This table summarizes calculated values of maximum atomic spin moment and density for 14 crystals of space group P3m1 that contain tin. Each value comes from PBE, as implemented in VASP.

\begin{tabular}{lrr}
\hline
crystal & max. spin moment of an atom (μB) & density (g/cm³) \\
\hline
Al2Fe6Si3Sn & 1.5 & 5.79 \\
VSiSnC & 2.4 & 4.85 \\
VSnPbC & 1.5 & 7.59 \\
V3Ge2Sn2C3 & 1.6 & 5.59 \\
EuSnPN & 6.4 & 5.63 \\
TiSnPbC & 1.4 & 7.40 \\
BaSrReSnO6 & 0.7 & 4.94 \\
InCoAu2Sn & 1.6 & 10.88 \\
BaSrVSnO6 & 0.9 & 5.20 \\
BaSrMnSnO6 & 2.8 & 5.37 \\
VInSnC & 0.7 & 6.11 \\
EuSnSbN & 6.6 & 6.84 \\
Fe6Si3SnPb2 & 1.4 & 8.46 \\
Co7Ag2Sn2Bi & 1.7 & 10.19 \\
\hline
\end{tabular}

For these crystals, the density and the maximum atomic spin moment appear to vary independently of one another.